For 7 crystals of space group I-42m, we calculated band gaps with LDA, using GPAW 26.7.0. The results are given in the following table. Structural relaxation had been done separately, with PBE, prior to the calculations reported here. The mean atomic mass requires no calculation of the crystal. It is obtained from the formula alone.

| crystal | band gap (eV) | mean atomic mass (u) |
|---|---|---|
| Sc2GaInCd2C4 | 0.377 | 54.73 |
| CaRu2PbO6 | 0.000 | 54.54 |
| ZnCdSn2Sb4 | 0.000 | 112.78 |
| SrCaZr2O6 | 3.666 | 40.61 |
| Hf3NbO8 | 0.000 | 63.03 |
| SrSn2PbO6 | 1.130 | 62.82 |
| LuYAl2O6 | 3.708 | 41.38 |

There is a general tendency for the band gap to be smaller in crystals whose mean atomic mass is higher. Against this trend, SrSn2PbO6 has a higher mean atomic mass than CaRu2PbO6 (62.82 u versus 54.54 u), and still the band gap of SrSn2PbO6 is larger: 1.130 eV against 0.000 eV.